Calculations with AM05 in SIESTA were carried out for 15 crystals of space group Cmmm, and the resulting maximum atomic spin moments are tabulated below. The calculations were performed on structures previously relaxed with PBEsol. The mean atomic mass is not a result of the calculations but follows directly from the chemical formula.

```
crystal   max. spin moment of an atom (μB)  mean atomic mass (u)
MnFe7Pt8                               3.4                125.41
Fe7PdPt8                               3.0                128.62
Fe7NiPt8                               2.9                125.64
Fe7CoPt8                               2.9                125.66
Fe3Ni2Pt                               2.7                 80.00
ZrMnGa2                                2.7                 71.40
TaMnGa2                                2.6                 93.83
HfMnGa2                                2.5                 93.22
TiMnGa2                                2.4                 60.56
Fe5Ni                                  2.3                 56.32
BaCo3O4                                1.5                 47.27
HfVO4                                  1.0                 48.90
TiVO4                                  0.9                 27.13
BaCu3O4                                0.0                 49.00
AgRu                                   0.0                104.47
```

A tendency can be seen in the table: where the maximum atomic spin moment is larger, the mean atomic mass is usually higher too. The trend does not hold for TiMnGa2 and AgRu: although TiMnGa2 has the larger maximum atomic spin moment of the two (2.4 μB against 0.0 μB), its mean atomic mass of 60.56 u is lower than the 104.47 u of AgRu. The series TiMnGa2 2.4 μB, ZrMnGa2 2.7 μB, HfMnGa2 2.5 μB may be considered. A single element is replaced by the next one down its group each time, yet no steady trend in maximum atomic spin moment is found.